Here are 12 crystals of three elements with their minimum direct gap and effective electron mass, calculated with LDA using PySCF. Relaxation of the structures was done earlier, with r2SCAN+D3(BJ). The mean atomic mass in the table is not a calculated result. It follows directly from the formula.

```
crystal	minimum direct gap (eV)	mean atomic mass (u)	electron mass (mₑ)
Sb2Te2Se (R3m)	0.370	115.54	0.1
W4Se5S3 (P3m1)	0.943	102.20	0.4
WMoSe4 (Pmma)	1.187	99.28	0.6
WMoSe4 (P-6m2)	1.234	99.28	0.5
WSeS (P-3m1)	1.693	98.29	0.5
WSeS (P6_3mc)	1.694	98.29	0.5
Pt4SeS7 (P3m1)	0.724	90.31	0.3
Sb4Se3S3 (Pmc2_1)	0.912	82.01	0.3
Sn3Se4S2 (P-3m1)	0.844	81.79	0.3
ScInSe3 (P3m1)	1.149	79.34	0.6
Sn3Se2S4 (P-1)	1.093	71.37	0.3
As3PS6 (Pm)	0.542	44.81	0.3
```

There is a tendency for a larger effective electron mass to come with a larger minimum direct gap. Compare WMoSe4 (Pmma) with WSeS (P6_3mc). The effective electron mass of WMoSe4 (Pmma) is larger (0.6 mₑ against 0.5 mₑ), and still its minimum direct gap of 1.187 eV is smaller than that of WSeS (P6_3mc), which is 1.694 eV.

Looking at minimum direct gap, WSeS (P6_3mc) comes out highest at 1.694 eV and Sb2Te2Se lowest at 0.370 eV. Taking the 5 crystals that contain tungsten, the mean minimum direct gap is 1.350 eV, against 0.805 eV for the rest.